### Computed distance to the site's neighbours, change in volume per atom, substitution energy and gap between filled and empty levels for a set of potassium-doped crystals

For 8 potassium-doped crystals, the distance to the site's neighbours, change in volume per atom, substitution energy and gap between filled and empty levels were computed with PBEsol. The program used was VASP 6.6.1. The table summarises the results.

```
crystal      crystal structure                     defect  mean distance to neighbours (Å)  change in volume (%)  substitution energy (eV)  gap between filled and empty levels (eV)
NaF                  rock salt  K-doped, cell of 32 atoms                             2.47                 3.566                     0.399                                      6.10
NaAuO2                    Cmcm  K-doped, cell of 32 atoms                             2.66                 4.146                    -0.036                                      1.04
BaSnO3        cubic perovskite  K-doped, cell of 35 atoms                             2.98                -0.192                     4.356                                      0.00
SrPb3Se2S2                R-3m  K-doped, cell of 32 atoms                             3.17                -0.326                     2.518                                      0.00
BaSrCa2Sn2              Pmn2_1  K-doped, cell of 24 atoms                             3.39                 1.394                     1.511                                      0.00
Rb2SnCl6                 Fm-3m  K-doped, cell of 36 atoms                             3.55                -0.432                     0.166                                      2.44
BaMn2Sb2                I4/mmm  K-doped, cell of 25 atoms                             3.57                -0.187                     1.472                                      0.00
Cs2LiIrC6N6              Fm-3m  K-doped, cell of 32 atoms                             3.81                -0.303                     0.563                                      5.09
```

There is a general tendency for the substitution energy to be lower where the gap between filled and empty levels is larger. The trend does not hold for K-doped NaF and K-doped NaAuO2. Although the gap between filled and empty levels of K-doped NaF is larger (6.10 eV compared with 1.04 eV), its substitution energy of 0.399 eV is higher than the -0.036 eV of K-doped NaAuO2. Of the crystals in the table, 3 contain barium. Their mean gap between filled and empty levels is 0.00 eV, whereas the remaining crystals have a mean of 2.93 eV.